### Volume per atom and Debye temperature of crystals that contain nickel

Here are 15 crystals that contain nickel with their volume per atom and Debye temperature. Every value comes from an EAM calculation in LAMMPS.

| crystal | volume per atom (Å³) | elastic Debye temperature (K) |
|---|---|---|
| Co4Ni5Cu3 (Pmm2) | 11.2 | 427 |
| FeCoNi (Pmm2) | 11.2 | 369 |
| Fe3Ni8Pt (Pmmm) | 11.2 | 377 |
| Fe2Co2NiPt (Amm2) | 11.5 | 356 |
| Fe3Ni8Au (Pmmm) | 11.6 | 354 |
| FeNi2Pt (Imma) | 11.6 | 315 |
| Fe2CoNi4Pd (Pmmm) | 11.7 | 362 |
| Ni2Cu5 (C2/m) | 11.7 | 378 |
| Fe3CoNi5Pt3 (Pmmm) | 11.8 | 302 |
| CoNiCu3Pt (P3m1) | 11.9 | 309 |
| CoNi2Pd (Cmmm) | 12.1 | 360 |
| NiCuPt (P3m1) | 12.2 | 275 |
| Fe2Ni3Pd2Pt (Pmm2) | 12.5 | 308 |
| NiPd2Pt (Pmm2) | 13.8 | 286 |
| NiPd2Pt2 (Cm) | 14.0 | 286 |

The Debye temperature spans from NiCuPt, at 275 K, to Co4Ni5Cu3, at 427 K. Debye temperature and volume per atom roughly move against each other: where the Debye temperature is higher, the volume per atom is mostly smaller. Ni2Cu5 breaks this: its Debye temperature is higher than that of Fe2Co2NiPt, 378 K against 356 K, yet its volume per atom is larger, 11.7 Å³ against 11.5 Å³. For the 9 crystals that contain platinum, the mean Debye temperature comes to 313 K. The others average 375 K.